## Crystals of space group Pm: minimum direct gaps

For 10 crystals of space group Pm, we calculated the minimum direct gaps with PW91 in GPAW 26.7.0, and the results are collected in the table below. Structural relaxation had been carried out beforehand with PBE. The mean atomic mass is not a calculated quantity but follows directly from the chemical formula.

| crystal | mean atomic mass (u) | minimum direct gap (eV) |
|---|---|---|
| Mg3Cd5O8 | 47.68 | 0.61 |
| Na2SbH2Cl | 34.20 | 0.82 |
| MgZn2CdO4 | 41.43 | 0.83 |
| Mg3Zn2CdTe6 | 90.14 | 1.16 |
| Hf5GeN8 | 76.94 | 1.34 |
| Zn2CdSnO4 | 53.23 | 1.35 |
| Mg3Zn5O8 | 32.99 | 1.52 |
| MgCdPb2O4 | 76.89 | 2.10 |
| Si3Ge3N8 | 29.59 | 3.12 |
| SrZrHfPbO6 | 66.05 | 3.35 |

SrZrHfPbO6 shows the largest minimum direct gap in the set, 3.35 eV, and Mg3Cd5O8 the smallest, 0.61 eV. In the present data, minimum direct gap and mean atomic mass vary largely independently of each other. A mean minimum direct gap of 1.21 eV is found for the 5 crystals that contain cadmium, and one of 2.03 eV for all others.